Listed here are the elastic constant C11, elastic constant C44 and density of 10 crystals of space group P4mm, each value calculated with PET-OMat-S in UPET.

| crystal | C11 (GPa) | C44 (GPa) | density (g/cm³) |
|---|---|---|---|
| MnFeNi9Pt | 256.07 | 123 | 10.06 |
| CoNi4Pd2Pt | 253.27 | 107 | 11.52 |
| CoNiPdPt | 316.04 | 106 | 13.08 |
| Hf2TiVN4 | 447.72 | 96 | 9.96 |
| MnFe2Pd5Pt2 | 93.62 | 87 | 12.41 |
| GaCoCu2 | 147.74 | 83 | 8.78 |
| Al3CuPd3Pt | 157.14 | 72 | 9.53 |
| TiZnNiCu | 143.53 | 66 | 7.32 |
| Ni2Pd2SiGe | 206.37 | 56 | 8.95 |
| Ba2Pd4Sb3P | 108.03 | 24 | 7.29 |

In this table the highest density belongs to CoNiPdPt, with 13.08 g/cm³, and the lowest density to Ba2Pd4Sb3P, with 7.29 g/cm³. In most pairs of crystals, the one with the higher density also has the higher elastic constant C44. The tendency does not hold for CoNiPdPt and MnFeNi9Pt. The density of CoNiPdPt is higher (13.08 g/cm³ against 10.06 g/cm³), but its elastic constant C44 (106 GPa) is lower than that of MnFeNi9Pt (123 GPa).